The following table gives 11 crystals of space group I-4m2 that contain oxygen together with their bulk modulus, elastic constant C11 and Debye temperature, as obtained from PET-OMat-S calculations run in UPET 0.3.1.

```
crystal	bulk modulus (GPa)	C11 (GPa)	elastic Debye temperature (K)
Hf2TiSiO8	208	364.7	500.03
TaSi2BiO8	188	337.7	484.41
ErSbO4	141	274.5	374.82
Si2BiSbO8	138	250.0	466.72
MgCdNi4O8	129	230.7	456.69
Hf2SiSnO8	197	212.0	297.49
LiLaSb2O7	70	207.0	403.28
CdNi4HgO8	121	184.2	352.68
LaEuP2O8	104	184.1	404.35
Mg4CdO5	109	182.7	478.05
LaEuVPO8	96	167.4	367.86
```

As a rule, though not without exceptions, the crystals whose bulk modulus is higher also have a higher elastic constant C11. Look at Mg4CdO5 and LiLaSb2O7 to see that the rule is not strict: Mg4CdO5 has a higher bulk modulus (109 GPa against 70 GPa), but a lower elastic constant C11 (182.7 GPa against 207.0 GPa).